Listed here are 11 tungsten vacancies with their density of states near the Fermi level, defect formation energy and maximum shift of a host atom, all calculated at the r2SCAN level using VASP.

| crystal | crystal structure | defect | DOS within 0.4 eV of the Fermi level (states/eV per atom) | defect formation energy (eV) | max. shift of a host atom (Å) |
|---|---|---|---|---|---|
| WN | WC type | W vacancy, cell of 35 atoms | 0.4 | −3.4 | 0.16 |
| WP | WC type | W vacancy, cell of 35 atoms | 0.4 | 0.1 | 0.05 |
| Ir3W | P6_3/mmc | W vacancy, cell of 23 atoms | 0.5 | 1.2 | 0.04 |
| NbWC2 | P-6m2 | W vacancy, cell of 31 atoms | 0.3 | 2.4 | 0.14 |
| W3Si5Ge | Fmm2 | W vacancy (next to 3 Ge and 7 Si), cell of 26 atoms | 0.2 | 2.8 | 0.18 |
| W3MoSi8 | Cmmm | W vacancy (site 2 of 2), cell of 35 atoms | 0.1 | 3.4 | 0.07 |
| TaCoW2 | F-43m | W vacancy (next to 4 Co and 4 W), cell of 31 atoms | 0.5 | 3.5 | 0.05 |
| W4MoSi10 | Immm | W vacancy (site 1 of 2), cell of 29 atoms | 0.1 | 3.7 | 0.06 |
| NbW3 | Cmmm | W vacancy (8-fold site), cell of 35 atoms | 0.6 | 4.2 | 0.05 |
| Nb2W3 | I4/mmm | W vacancy (next to 8 W), cell of 24 atoms | 0.7 | 4.8 | 0.04 |
| WMo2C3 | P-6m2 | W vacancy, cell of 23 atoms | 0.3 | 6.0 | 0.09 |

At the top end, the W vacancy in WMo2C3 reaches a defect formation energy of 6.0 eV, and at the bottom end the W vacancy in WN has −3.4 eV. The values give no clear sign that maximum shift of a host atom and defect formation energy are connected in this set. Of the crystals listed, 3 contain molybdenum. Their mean defect formation energy is 4.4 eV, compared with 1.9 eV for the rest.

Defect energies refer to neutral defects, with atoms exchanged with the pure elements.